For this sheet I ran r2SCAN+rVV10 calculations in VASP on 14 crystals of space group P3m1 that contain selenium. The table gives the resulting minimum direct gaps. I did not relax the structures again, as this had been done beforehand with PBE+D3(BJ). I obtained the mean atomic mass from the formula of each crystal, not from the calculations.

| crystal | minimum direct gap (eV) | mean atomic mass (u) |
|---|---|---|
| TiSn2Se3S3 | 0.56 | 68.7 |
| MoTeSe | 0.73 | 100.8 |
| Ga6In2TeSe7 | 0.77 | 83.0 |
| Ga3In5Se6S2 | 0.91 | 82.6 |
| W2Mo2Se7S | 0.92 | 95.4 |
| ZrHf3Se4S4 | 0.94 | 89.2 |
| Mo2Te3Se | 0.98 | 108.9 |
| W2Te3Se | 1.04 | 138.2 |
| HfPtSe3S | 1.07 | 107.1 |
| Ga3InSe2S2 | 1.15 | 68.3 |
| W2MoSe2S4 | 1.51 | 83.3 |
| W2SeS3 | 1.57 | 90.5 |
| HfSnSe2S2 | 1.64 | 86.5 |
| Al4Se3S | 2.68 | 47.1 |

In this table I find no clear relation between the minimum direct gap and the mean atomic mass. I find the largest minimum direct gap for Al4Se3S (2.68 eV) and the smallest for TiSn2Se3S3 (0.56 eV).